**Lattice parameter a and Debye temperature of crystals of space group P-43m that contain selenium**

The table lists lattice parameter a and Debye temperature for 8 crystals of space group P-43m that contain selenium. All values were calculated with SevenNet-l3i5 in SevenNet 0.13.0.

```
crystal     a (Å)  elastic Debye temperature (K)
MnBe3Se4     5.40                         341.69
Cd4Te3Se     6.53                         154.41
Cd4TeSe3     6.31                         164.20
Na3CaBiSe4   6.67                         143.02
Na3CaLuSe4   6.51                         188.36
Na3CaLaSe4   6.66                         187.93
Na3CaYSe4    6.57                         205.44
Mn3BeSe4     5.76                         217.03
```

- As a rule, a larger lattice parameter a goes with a lower Debye temperature. Some crystals may not follow it.
- One exception is Na3CaYSe4 compared with Cd4TeSe3. The lattice parameter a of Na3CaYSe4 is larger (6.57 Å against 6.31 Å). Its Debye temperature, 205.44 K, is still higher than the 164.20 K of Cd4TeSe3.
- Lattice parameter a spans from 5.40 Å for MnBe3Se4 to 6.67 Å for Na3CaBiSe4. So Na3CaBiSe4 has the largest lattice parameter a and MnBe3Se4 the smallest lattice parameter a.